Below are 7 films with (110) faces. For each, the surface energy and mean nearest-neighbour distance were calculated. The calculations used SevenNet-0 in SevenNet.

| crystal | crystal structure | film | surface energy (J/m²) | mean nearest-neighbour distance (Å) |
|---|---|---|---|---|
| CrB4(110) | Immm | 7.2 Å | 2.4 | 1.77 |
| FeNi(110) | P4/mmm | 7.0 Å | 2.0 | 2.48 |
| TiSi(110) | rock salt | 3.6 Å | 1.6 | 2.55 |
| IrO2(110) | rutile | 16.0 Å | 0.9 | 1.97 |
| TiVGe4(110) | F222 | 6.5 Å | 0.9 | 2.52 |
| BaTe(110) | rock salt | 4.9 Å | 0.3 | 3.43 |
| HgTe(110) | zinc blende | 7.0 Å | 0.1 | 2.82 |

Crystals with a higher surface energy mostly have a smaller mean nearest-neighbour distance. TiSi(110) is an exception. Its surface energy is higher than that of IrO2(110), 1.6 J/m² against 0.9 J/m². Yet its mean nearest-neighbour distance is larger, 2.55 Å against 1.97 Å. The mean nearest-neighbour distance ranges from 1.77 Å for CrB4(110) to 3.43 Å for BaTe(110).